For 9 crystals that contain tellurium, we calculated effective hole mass and minimum direct gap with LDA in GPAW 26.7.0. The results are in the table. The structures were relaxed beforehand with r2SCAN+rVV10. Unlike the other columns, the mean atomic mass follows directly from the formula.

| crystal | structure | hole mass (mₑ) | mean atomic mass (u) | minimum direct gap (eV) |
|---|---|---|---|---|
| WMoTe4 | Cmm2 | 1.62 | 131.7 | 1.039 |
| PbPTe3 | R-3 | 0.37 | 124.2 | 0.965 |
| WMo3Te8 | Pmm2 | 1.50 | 124.4 | 0.877 |
| Sn4TeSeS2 | Pm | 0.73 | 93.2 | 0.766 |
| W4Te7Se | P3m1 | 1.37 | 142.3 | 0.615 |
| Ge4SnTe4Se | R3m | 0.23 | 99.9 | 0.589 |
| Ge3SnTeSe3 | Pm | 0.36 | 87.6 | 0.570 |
| Ge2BiSbTe5 | P3m1 | 0.11 | 123.8 | 0.496 |
| Sn4Te2SeS | Pm | 0.20 | 105.1 | 0.300 |

- In most cases, the crystal with the larger effective hole mass also has the larger minimum direct gap.
- W4Te7Se is an exception. Its effective hole mass is larger than that of PbPTe3 (1.37 mₑ against 0.37 mₑ), but its minimum direct gap is smaller (0.615 eV against 0.965 eV).
- The 5 crystals that contain selenium have a mean minimum direct gap of 0.568 eV. For the others, the mean is 0.844 eV.